Table of formation energy and Debye temperature for crystals that contain nickel

All 9 crystals that contain nickel in the table were run through MACE 0.3.16 with MACE-MPA-0 to obtain their formation energy and Debye temperature.

```json
[
  {"crystal": "Al4CoNi2Pt (P4/mmm)", "formation energy (eV/atom)": -0.72, "elastic Debye temperature (K)": 418.7},
  {"crystal": "TiAlNi2 (Heusler)", "formation energy (eV/atom)": -0.62, "elastic Debye temperature (K)": 423.4},
  {"crystal": "CoNi5PdIrSi8 (Pm)", "formation energy (eV/atom)": -0.53, "elastic Debye temperature (K)": 452.0},
  {"crystal": "FeNiW4B4 (C2/m)", "formation energy (eV/atom)": -0.44, "elastic Debye temperature (K)": 557.5},
  {"crystal": "SmGa2FeNi (I-4m2)", "formation energy (eV/atom)": -0.40, "elastic Debye temperature (K)": 226.6},
  {"crystal": "CoNiRuSi6 (Imm2)", "formation energy (eV/atom)": -0.40, "elastic Debye temperature (K)": 347.0},
  {"crystal": "NiRuGe2 (P2_1)", "formation energy (eV/atom)": -0.27, "elastic Debye temperature (K)": 357.6},
  {"crystal": "Ni4BiAs3 (Pmm2)", "formation energy (eV/atom)": -0.20, "elastic Debye temperature (K)": 281.4},
  {"crystal": "MnFe2Co2Ni7 (P2/m)", "formation energy (eV/atom)": -0.07, "elastic Debye temperature (K)": 503.8}
]
```

MnFe2Co2Ni7 has the highest formation energy of the set, -0.07 eV/atom, while the lowest formation energy is that of Al4CoNi2Pt, -0.72 eV/atom. Across these crystals, formation energy and Debye temperature do not follow each other in any evident way.